The table lists the Debye temperature, phonon-limited resistivity at 300 K and elastic constant C44 of 16 crystals of four elements. All values were calculated with PBEsol in the unnamed code. Not all of these crystals may be possible to make. Calculations of this kind do not show this. Some exist only on paper.

| crystal | structure | elastic Debye temperature (K) | resistivity from phonons at 300 K (μΩ cm) | C44 (GPa) |
|---|---|---|---|---|
| K2NbRuO6 | Fm-3m | 693.8 | 14.9 | 92.7 |
| TaAlCoRh | P4mm | 422.8 | 18.3 | 128.8 |
| Zr2TiTaN4 | P4/mmm | 651.2 | 25.0 | 132.3 |
| TaNbMoC2 | R3m | 540.1 | 23.5 | 142.3 |
| Ti4AlSiN2 | P-6m2 | 731.9 | 21.3 | 147.2 |
| Nb4AlSiN2 | P-6m2 | 516.0 | 58.9 | 151.5 |
| TiNb2AlC2 | P6_3/mmc | 658.7 | 20.6 | 157.3 |
| Ti2Ta2VN5 | P-6m2 | 712.8 | 49.0 | 175.7 |
| TaWSi2Ge2 | P4/mmm | 510.8 | 17.0 | 187.0 |
| TaNbMoP3 | P-6 | 529.1 | 17.6 | 202.0 |
| TaVMoP3 | P-6 | 553.2 | 20.1 | 203.7 |
| Zr2NbCN2 | P3m1 | 704.8 | 25.4 | 207.3 |
| TaMoCS | P3m1 | 567.9 | 31.3 | 212.8 |
| Ta2Nb2CN3 | P3m1 | 637.4 | 60.6 | 229.2 |
| TiW2CN2 | P-6m2 | 704.0 | 22.3 | 251.8 |
| Nb2Mo2CN3 | P3m1 | 788.1 | 16.4 | 257.7 |

The highest phonon-limited resistivity at 300 K belongs to Ta2Nb2CN3 (60.6 μΩ cm). The lowest phonon-limited resistivity at 300 K belongs to K2NbRuO6 (14.9 μΩ cm). The elastic constant C44 does not follow the phonon-limited resistivity at 300 K in any clear way in these data. Zr2TiTaN4 and Zr2NbCN2 are close in phonon-limited resistivity at 300 K, with 25.0 μΩ cm and 25.4 μΩ cm. Still, their values of elastic constant C44 are far apart, 132.3 GPa and 207.3 GPa.